## Maximum atomic spin moment and density of states near the Fermi level of crystals that contain selenium

For 12 crystals that contain selenium, maximum atomic spin moment and density of states near the Fermi level were computed at the LDA level with SIESTA 5.4.2, as listed below. All geometries come from a prior relaxation with PBEsol. The mean atomic mass is not a calculated result. It follows from the formula.

| crystal | structure | max. spin moment of an atom (μB) | DOS within 0.2 eV of the Fermi level (states/eV per atom) | mean atomic mass (u) |
|---|---|---|---|---|
| KTiSe2 | R3m | 0.7 | 0.6 | 61 |
| VSe | NiAs type | 2.0 | 1.0 | 65 |
| FeSe | NiAs type | 1.8 | 1.1 | 67 |
| Cr3Se4 | C2/m | 3.1 | 0.4 | 67 |
| CrGe2Se3 | Immm | 3.8 | 0.3 | 72 |
| MnGaSe2Br | P2/m | 4.2 | 0.3 | 73 |
| NbVSe4 | Cmmm | 0.3 | 0.7 | 77 |
| MnCu2SnSe4 | I-42m | 4.2 | 0.2 | 77 |
| FeCu2SnSe4 | I-42m | 3.1 | 0.5 | 77 |
| Ba2TiMnSe6 | P-3m1 | 2.7 | 0.3 | 85 |
| TaVSe5 | I4mm | 0.0 | 0.6 | 90 |
| VWSe4 | Cmmm | 0.3 | 0.8 | 92 |

FeSe has the highest density of states near the Fermi level in the table, 1.1 states/eV per atom, and MnCu2SnSe4 the lowest, 0.2 states/eV per atom. Crystals with a larger maximum atomic spin moment mostly have a lower density of states near the Fermi level. The trend breaks for FeSe and TaVSe5. Although the maximum atomic spin moment of FeSe is larger, at 1.8 μB against 0.0 μB, its density of states near the Fermi level of 1.1 states/eV per atom is higher than the 0.6 states/eV per atom of TaVSe5. Averaged over the 3 crystals that contain manganese, the density of states near the Fermi level is 0.3 states/eV per atom. The remaining entries average 0.7 states/eV per atom.